**Calculated density of states near the Fermi level and work function of films that contain tantalum**

The table gives the density of states near the Fermi level and work function of 7 films that contain tantalum, all of which I computed at the BLYP level using VASP. All structures were relaxed with PBEsol prior to the calculations reported here.

```
crystal         crystal structure                    film  DOS within 0.2 eV of the Fermi level (states/eV per atom)  work function (eV)
Ta2NbC3(10-10)              P-3m1                  10.9 Å                                                       0.44                3.96
ScTaAl2(100)               Pmn2_1                   5.7 Å                                                       0.92                3.15
Ta3W2B5(001)                    –   8 Å, W at the surface                                                       0.58                3.91
Ta3Mo2B5(001)                   –  8 Å, Mo at the surface                                                       0.58                3.78
TaGe2(0001)                P6_222                   9.0 Å                                                       0.84                3.99
TaNb3N4(100)                 Imm2                   7.4 Å                                                       0.51                3.72
TaB(001)                        –  8 Å, Ta at the surface                                                       0.26                3.40
```

Of all entries, TaGe2(0001) has the largest work function (3.99 eV) and ScTaAl2(100) the smallest (3.15 eV). I find no clear relation between the work function and the density of states near the Fermi level in this set. Ta2NbC3(10-10) and TaGe2(0001) have nearly the same work function (3.96 eV and 3.99 eV) but clearly different densities of states near the Fermi level (0.44 states/eV per atom and 0.84 states/eV per atom).